# Density, lattice parameter a and formation energy of crystals of the CsCl type, calculated values

Calculations with revPBE in GPAW supply the density, lattice parameter a and formation energy of the 9 crystals of the CsCl type shown below. The values of mean atomic mass are taken from the formula of each crystal and were not calculated.

```
crystal  density (g/cm³)   a (Å)  formation energy (eV/atom)  mean atomic mass (u)
ZrCu               7.207  3.2914                      −0.124                 77.39
NbCu               8.364  3.1434                       0.188                 78.23
TaCu              13.141  3.1378                       0.199                122.25
AlRu               7.719  3.0202                      −0.620                 64.03
TiFe               6.555  2.9728                      −0.389                 51.86
AlNi               5.773  2.9100                      −0.644                 42.84
VFe                7.201  2.9093                      −0.119                 53.39
AlFe               5.649  2.8984                      −0.285                 41.41
CoSi               6.537  2.8065                      −0.349                 43.51
```

The values of lattice parameter a lie between 2.8065 Å, found for CoSi, and 3.2914 Å, found for ZrCu. Crystals with a higher mean atomic mass tend, on the whole, to have a larger lattice parameter a as well. The tendency does not hold for TaCu and ZrCu. With a mean atomic mass of 122.25 u, TaCu lies above ZrCu at 77.39 u, yet the lattice parameter a of TaCu is smaller, with 3.1378 Å against 3.2914 Å.